### Minimum direct gaps of crystals of space group R-3c

Here are 9 crystals of space group R-3c together with their minimum direct gaps. These values are calculated, not measured: the method is WC, and the program is GPAW 26.7.0. All crystal structures were first relaxed with PBEsol, and the calculations were then done on those structures. The mean atomic mass needs no calculation of the electronic structure. The formula is enough to give it.

```json
[
  {"crystal": "LiNO3", "minimum direct gap (eV)": 3.42, "mean atomic mass (u)": 14},
  {"crystal": "Al2O3", "minimum direct gap (eV)": 6.05, "mean atomic mass (u)": 20},
  {"crystal": "LiNbO3", "minimum direct gap (eV)": 2.64, "mean atomic mass (u)": 30},
  {"crystal": "Ca4PdO6", "minimum direct gap (eV)": 1.88, "mean atomic mass (u)": 33},
  {"crystal": "Ga2O3", "minimum direct gap (eV)": 2.91, "mean atomic mass (u)": 37},
  {"crystal": "LiTaO3", "minimum direct gap (eV)": 3.30, "mean atomic mass (u)": 47},
  {"crystal": "LiBiO3", "minimum direct gap (eV)": 0.83, "mean atomic mass (u)": 53},
  {"crystal": "In2O3", "minimum direct gap (eV)": 1.15, "mean atomic mass (u)": 56},
  {"crystal": "Ca4PdSe6", "minimum direct gap (eV)": 0.23, "mean atomic mass (u)": 67}
]
```

Here the two properties run against each other: where the minimum direct gap is larger, the mean atomic mass is usually lower. An exception appears with LiTaO3 and LiNbO3. Although LiTaO3 has the larger minimum direct gap (3.30 eV against 2.64 eV), its mean atomic mass of 47 u is higher than the 30 u of LiNbO3.